The table collects PBEsol+D3 results from SIESTA 5.4.2 for the minimum direct gap and ionisation energy of 7 films that contain oxygen.

```
crystal,crystal structure,film,minimum direct gap (eV),ionisation energy (eV)
In2O3(0001),R-3c,7.2 Å,1.7,7.1
In2Ge2O7(110),C2/m,5.3 Å,1.6,7.3
ZnO(110),zinc blende,4.8 Å,1.8,5.6
Si2N2O(010),Cmc2_1,11.1 Å,3.2,6.7
GeO2(0001),P3_121,7.5 Å,2.6,8.1
LaAuO2(11-20),R-3m,5.8 Å,2.1,3.6
CdO(11-20),wurtzite,5.4 Å,0.9,5.8
```

The ionisation energy ranges from 3.6 eV for LaAuO2(11-20) to 8.1 eV for GeO2(0001). Across the table, the minimum direct gap does not follow the ionisation energy in any clear way.